Each row of the table is one of 12 scandium-doped crystals that contain oxygen. The columns give the gap between filled and empty levels, change in volume per atom and distance to the site's neighbours from PBEsol calculations. VASP 6.6.1 was used for all of them.

| crystal | crystal structure | defect | gap between filled and empty levels (eV) | change in volume (%) | mean distance to neighbours (Å) |
|---|---|---|---|---|---|
| Ba2ZrSnO6 | P4/mmm | Sc-doped, cell of 30 atoms | 0.0 | 1.2 | 2.7925 |
| SrTiO3 | cubic perovskite | Sc-doped, cell of 40 atoms | 0.0 | 1.9 | 2.0338 |
| CaIn2O4 | spinel | Sc-doped, cell of 28 atoms | 0.0 | -0.5 | 2.0352 |
| Zr3GeO8 | I-42m | Sc-doped, cell of 24 atoms | 0.0 | -0.1 | 2.0555 |
| ZrTiPb2O6 | I4mm | Sc-doped, cell of 40 atoms | 0.0 | -0.5 | 2.1139 |
| CuCrO2 | C2/m | Sc-doped, cell of 32 atoms | 1.2 | 2.5 | 2.0831 |
| InGaZnO4 | R3m | Sc-doped, cell of 28 atoms | 1.5 | -0.8 | 2.1415 |
| GaIn3O6 | R3 | Sc-doped, cell of 40 atoms | 1.6 | -0.5 | 2.1386 |
| AlGa3O6 | Cm | Sc-doped, cell of 30 atoms | 2.8 | 1.3 | 1.9629 |
| YNbO4 | P2/c | Sc-doped, cell of 24 atoms | 3.3 | -2.5 | 2.2682 |
| Y2TaNbO8 | C2 | Sc-doped, cell of 24 atoms | 3.5 | -2.6 | 2.2602 |
| LaAlO3 | R-3c | Sc-doped, cell of 40 atoms | 4.2 | 2.8 | 2.0314 |

Compare the change in volume per atom with the gap between filled and empty levels. No clear pattern connects the two in this table.